Memo on effective hole mass, minimum direct gap and effective electron mass of crystals that contain sulfur

For 10 crystals that contain sulfur I calculated the effective hole mass, minimum direct gap and effective electron mass with PBEsol in GPAW. The results are in the table that follows. The geometries come from an earlier relaxation with PBE. The mean atomic mass in the table is not a calculated result. It follows directly from the chemical formula.

| crystal | structure | hole mass (mₑ) | minimum direct gap (eV) | electron mass (mₑ) | mean atomic mass (u) |
|---|---|---|---|---|---|
| LiBS2 | I-42d | 0.479 | 2.3 | 0.42 | 20.47 |
| Li3PSe2S2 | Fmm2 | 1.520 | 1.8 | 0.66 | 34.23 |
| Zr2HfTiS8 | P-4m2 | 0.273 | 0.3 | 0.15 | 55.44 |
| MgZn2HgS4 | P3m1 | 0.422 | 0.9 | 0.14 | 60.49 |
| Zn2Cd2SeS3 | Pm | 0.301 | 0.7 | 0.11 | 66.34 |
| MgZn3Te2S2 | P3m1 | 0.234 | 0.4 | 0.11 | 67.47 |
| ZnCd5SeS5 | P3m1 | 0.356 | 0.6 | 0.10 | 72.23 |
| HfAg4S4 | I-42m | 1.947 | 1.4 | 0.30 | 82.02 |
| In2SeS | Pmn2_1 | 0.617 | 1.4 | 0.32 | 85.17 |
| TlReS4 | I4_1/amd | 0.773 | 1.1 | 0.70 | 86.47 |

Crystals with a larger effective electron mass tend to have a larger effective hole mass as well, though not in every case. One exception is LiBS2: its effective electron mass is larger than that of HfAg4S4 (0.42 mₑ against 0.30 mₑ), yet its effective hole mass is smaller (0.479 mₑ against 1.947 mₑ).